Crystals that contain strontium: densities of states near the Fermi level

I calculated the densities of states near the Fermi level of 10 crystals that contain strontium with LDA, using Quantum ESPRESSO 7.5, and the values are collected in the table below. Before these calculations I had relaxed the crystal structures with PBEsol. The mean atomic mass is not something I calculated. It follows directly from the formula.

```
crystal    structure  mean atomic mass (u)  DOS within 0.2 eV of the Fermi level (states/eV per atom)
SrPd2Ge2      I4/mmm                  89.1                                                       0.56
Sr2ZrRuO6       I4/m                  46.4                                                       0.31
SrNi2Ge2      I4/mmm                  70.1                                                       0.63
Sr2Al5Ga3         P2                  51.9                                                       0.24
SrCuPbO3        Imm2                  67.7                                                       0.12
Ba2SrSi6       P-3m1                  59.0                                                       0.31
SrLa2FeO6        R-3                  51.7                                                       0.56
Sr2HfTaO6       C2/m                  63.1                                                       0.21
Sr2CdPt2        Immm                 135.6                                                       0.44
Sr2MoO4       I4/mmm                  47.9                                                       0.36
```

I get the highest density of states near the Fermi level for SrNi2Ge2 (0.63 states/eV per atom) and the lowest density of states near the Fermi level for SrCuPbO3 (0.12 states/eV per atom). Mean atomic mass and density of states near the Fermi level don't seem to be connected here in any obvious way. I find almost equal mean atomic masses for Sr2Al5Ga3 and SrLa2FeO6, 51.9 u and 51.7 u, yet the density of states near the Fermi level is 0.24 states/eV per atom for one and 0.56 states/eV per atom for the other.